Exercise: minimum optical phonon frequency, maximum zone-centre phonon frequency without LO shift and Young's modulus across crystals that contain nitrogen

Using UPET with PET-OMat-S, minimum optical phonon frequency, maximum zone-centre phonon frequency without LO shift and Young's modulus were computed for 9 crystals that contain nitrogen, and these values make up the table below.

| crystal | min. optical phonon at Γ (cm⁻¹) | max. phonon at Γ, no LO shift (cm⁻¹) | Young's modulus (GPa) |
|---|---|---|---|
| AlIn5As3N3 (P3m1) | 26.93 | 506 | 73.5 |
| HfTi3N2 (Amm2) | 62.30 | 582 | 274.8 |
| Y5P2N3 (R-3m) | 77.16 | 470 | 188.8 |
| YAlIn2N4 (Pm) | 88.89 | 640 | 135.3 |
| Al3WN4 (P2/m) | 99.17 | 687 | 327.5 |
| ScIn2N3 (P-3m1) | 101.72 | 558 | 242.6 |
| TaW2CN2 (Amm2) | 122.33 | 643 | 501.8 |
| Al2BAsN4 (Pm) | 132.94 | 1004 | 163.0 |
| HfVCN (R3m) | 136.84 | 659 | 366.9 |

The maximum zone-centre phonon frequency without LO shift ranges from 470 cm⁻¹ for Y5P2N3 up to 1004 cm⁻¹ for Al2BAsN4. Next, set minimum optical phonon frequency against maximum zone-centre phonon frequency without LO shift. On the whole, the crystals with a higher minimum optical phonon frequency are those with a higher maximum zone-centre phonon frequency without LO shift.

Compare ScIn2N3 with YAlIn2N4. With 101.72 cm⁻¹ against 88.89 cm⁻¹, ScIn2N3 has the higher minimum optical phonon frequency, and still its maximum zone-centre phonon frequency without LO shift is lower: 558 cm⁻¹ against 640 cm⁻¹. We find a further exception in TaW2CN2 and Al3WN4. Although TaW2CN2 has the higher minimum optical phonon frequency of the two, 122.33 cm⁻¹ compared with 99.17 cm⁻¹, its maximum zone-centre phonon frequency without LO shift (643 cm⁻¹) is lower than that of Al3WN4 (687 cm⁻¹).